Below are the ionisation energy, electron affinity and band gap of 14 films with (11-20) faces. They were calculated with VASP 6.6.1, using PBEsol. Before these calculations, the structures had been relaxed with PBE.

| crystal | crystal structure | film | ionisation energy (eV) | electron affinity (eV) | band gap (eV) |
|---|---|---|---|---|---|
| B2PN(11-20) | P3m1 | 8.7 Å | 4.747 | 4.0 | 0.781 |
| Ga2SiTe(11-20) | P3m1 | 8.3 Å | 4.923 | 4.1 | 0.866 |
| GaInAs2(11-20) | R3m | 8.4 Å | 4.981 | 4.1 | 0.899 |
| SiGe(11-20) | wurtzite | 11.9 Å, H-capped | 4.482 | 3.4 | 1.082 |
| Si3Ge(11-20) | R3m | 7.8 Å, H-capped | 4.669 | 3.6 | 1.112 |
| CdPbSeS(11-20) | R3m | 8.3 Å | 5.015 | 3.6 | 1.398 |
| Ga2AsP(11-20) | P3m1 | 7.9 Å | 5.372 | 3.9 | 1.498 |
| SiGe5(11-20) | P3m1 | 4.0 Å, H-capped | 4.948 | 3.1 | 1.826 |
| KScTeS(11-20) | R3m | 4.1 Å | 5.077 | 3.0 | 2.101 |
| KYS2(11-20) | R-3m | 8.1 Å | 4.734 | 2.3 | 2.478 |
| YBiO3(11-20) | P3m1 | 7.5 Å | 4.438 | 1.8 | 2.652 |
| ZnTe(11-20) | wurtzite | 4.4 Å | 5.667 | 3.0 | 2.688 |
| YScO3(11-20) | P3m1 | 7.1 Å | 4.561 | 1.6 | 2.965 |
| LiAlO2(11-20) | R-3m | 7.1 Å | 5.728 | 2.5 | 3.256 |

As a tendency, the electron affinity was smaller for crystals with a larger band gap. Against this tendency, the electron affinity of Ga2AsP(11-20) (3.9 eV) was larger than that of SiGe(11-20) (3.4 eV), even though its band gap was larger (1.498 eV against 1.082 eV).

The band gap of YBiO3(11-20) (2.652 eV) was close to that of ZnTe(11-20) (2.688 eV). Their electron affinity, however, was clearly different, at 1.8 eV and 3.0 eV. Of the entries, 3 contain yttrium. Their mean electron affinity was 1.9 eV, compared with 3.5 eV for the others.